### Mean nearest-neighbour distance and density of crystals of space group R3m

We calculated mean nearest-neighbour distance and density for 20 crystals of space group R3m with vdW-DF-C09, using SIESTA 5.4.2. The table gives the results. The mean atomic mass is derived from the formula rather than computed.

| crystal | mean atomic mass (u) | mean nearest-neighbour distance (Å) | density (g/cm³) |
|---|---|---|---|
| InSb3Te6 | 125 | 3.034 | 6.5 |
| Sb2Te2Se | 116 | 2.988 | 6.3 |
| InSb3Se6 | 95 | 2.828 | 6.0 |
| InSb3S6 | 67 | 2.700 | 4.8 |
| InSe | 97 | 2.674 | 5.5 |
| MgHgSe2 | 96 | 2.608 | 5.7 |
| In7As3P4 | 82 | 2.593 | 5.0 |
| GaIn3As2P2 | 78 | 2.536 | 5.0 |
| Si3Ge4Sn3 | 73 | 2.511 | 4.7 |
| GaSe | 74 | 2.466 | 5.1 |
| WS2 | 83 | 2.416 | 7.9 |
| Al8SbAs2P5 | 40 | 2.412 | 3.0 |
| AlBSb2 | 70 | 2.405 | 4.9 |
| Zn5SeS4 | 53 | 2.351 | 4.4 |
| Zn2SeS | 60 | 2.344 | 4.8 |
| Hf3N2 | 113 | 2.243 | 13.6 |
| KNbO3 | 36 | 2.089 | 4.7 |
| ZnGeO3 | 37 | 1.944 | 5.4 |
| AlBSbN | 43 | 1.859 | 4.9 |
| AlBN2 | 16 | 1.651 | 3.3 |

In most cases, the mean nearest-neighbour distance increases as the mean atomic mass does. An exception: the mean atomic mass of Hf3N2 is higher than that of InSb3S6 (113 u against 67 u), whereas its mean nearest-neighbour distance is smaller (2.243 Å against 2.700 Å). Of the crystals listed, InSb3Te6 has the largest mean nearest-neighbour distance (3.034 Å) and AlBN2 the smallest mean nearest-neighbour distance (1.651 Å).